For each of 11 chlorine-doped crystals, the substitution energy, distance to the site's neighbours and maximum gap near the Fermi level were calculated with PBE in Quantum ESPRESSO and entered in the table below.

```
crystal	crystal structure	defect	substitution energy (eV)	mean distance to neighbours (Å)	max. gap near the Fermi level (eV)
Cd2SeS	P3m1	Cl-doped, cell of 36 atoms	0.3	2.876	0.60
ZrCd2O4	spinel	Cl-doped, cell of 28 atoms	2.2	2.718	1.69
PbS	rock salt	Cl-doped, cell of 32 atoms	-0.2	3.136	0.30
CaF2	fluorite	Cl-doped, cell of 24 atoms	3.5	2.585	6.48
Ba3HfTi2O9	Pmm2	Cl-doped, cell of 30 atoms	3.8	2.543	2.36
NaBr	rock salt	Cl-doped, cell of 32 atoms	-0.3	2.926	4.09
Cd4Se3S	P-43m	Cl-doped, cell of 32 atoms	0.1	2.878	0.55
La2O3	P-3m1	Cl-doped, cell of 30 atoms	4.6	2.765	3.59
Ca3PbF8	Cmmm	Cl-doped, cell of 24 atoms	3.0	2.909	4.94
Pb2SeS	R-3m	Cl-doped, cell of 28 atoms	-0.3	3.187	0.51
Ta2O5	Cmmm	Cl-doped, cell of 28 atoms	3.5	2.476	2.41
```

Sorting the table by distance to the site's neighbours shows the substitution energy decreasing for the most part. A departure from this is found for Cl-doped La2O3 and Cl-doped Ta2O5. Although the distance to the site's neighbours of Cl-doped La2O3 is larger (2.765 Å versus 2.476 Å), its substitution energy is higher (4.6 eV versus 3.5 eV). A mean distance to the site's neighbours of 3.077 Å is found for the 3 crystals that contain lead, and of 2.721 Å for the rest. All defects are taken as neutral, with energies given for exchange of atoms with the pure elements.